The table below lists the lattice thermal conductivity at 300 K and minimum optical phonon frequency of 9 crystals that contain zinc, all calculated with r2SCAN in the unnamed plane-wave code.

```
crystal     structure  lattice thermal conductivity at 300 K (W/(m K))  min. optical phonon at Γ (cm⁻¹)
ZnCd5S6          P3m1                                             7.75                             25.9
MgZn2Te3         P3m1                                            10.86                             37.2
MgZnSe2        Pmc2_1                                            12.63                             51.6
Zn3CdTe4         Pmm2                                             7.67                             40.0
Zn3CdSeS3        P3m1                                            10.19                             40.2
VZn2N3         Cmc2_1                                            26.06                            112.8
Zn3CdSe4        P-4m2                                             7.75                             44.9
ZnCd5Te6         P3m1                                             3.91                             19.1
ZnAu2GeTe4        I-4                                             0.34                             18.7
```

In this set, ZnAu2GeTe4 has the lowest minimum optical phonon frequency, at 18.7 cm⁻¹, and VZn2N3 the highest minimum optical phonon frequency, at 112.8 cm⁻¹. Crystals with a higher minimum optical phonon frequency mostly show a higher lattice thermal conductivity at 300 K as well, with some exceptions. One exception is Zn3CdSe4 against MgZn2Te3: Zn3CdSe4 has the higher minimum optical phonon frequency (44.9 cm⁻¹ against 37.2 cm⁻¹), yet its lattice thermal conductivity at 300 K is lower, at 7.75 W/(m K) compared with 10.86 W/(m K). Taking only the 4 crystals that contain tellurium, the mean minimum optical phonon frequency is 28.8 cm⁻¹. For the others it is 55.1 cm⁻¹.